Table contents: density, formation energy and lattice parameter b of 8 crystals of space group Pm that contain boron, from LDA calculations performed with VASP. Mean atomic masses are derived from the formulae and do not result from the calculations. Measured volumes are usually slightly larger than those from LDA, which makes the computed densities slightly too high.

```
crystal     density (g/cm³)  formation energy (eV/atom)  mean atomic mass (u)   b (Å)
Mn2Fe5NiB4             8.21                     -0.4044                    41  4.0182
FeCoNi2B4              7.59                     -0.4453                    34  2.9815
FeCoPt2B4             12.47                     -0.2589                    69  3.0261
Al2InBP4               3.37                     -0.2908                    38  3.6974
Mn2Fe5CoB4             8.24                     -0.4234                    41  4.0122
Fe2NiPdB4              8.19                     -0.3222                    40  3.0648
FeCo2NiB4              7.69                     -0.4944                    34  3.0317
Al2InBAs4              4.73                     -0.1480                    60  3.8557
```

The data show a general trend of formation energy rising with mean atomic mass. Mn2Fe5CoB4 deviates from this trend: its mean atomic mass (41 u) exceeds that of Al2InBP4 (38 u), yet its formation energy (-0.4234 eV/atom) is lower than that of Al2InBP4 (-0.2908 eV/atom). Al2InBAs4 has the highest formation energy in the table (-0.1480 eV/atom), and FeCo2NiB4 has the lowest formation energy (-0.4944 eV/atom).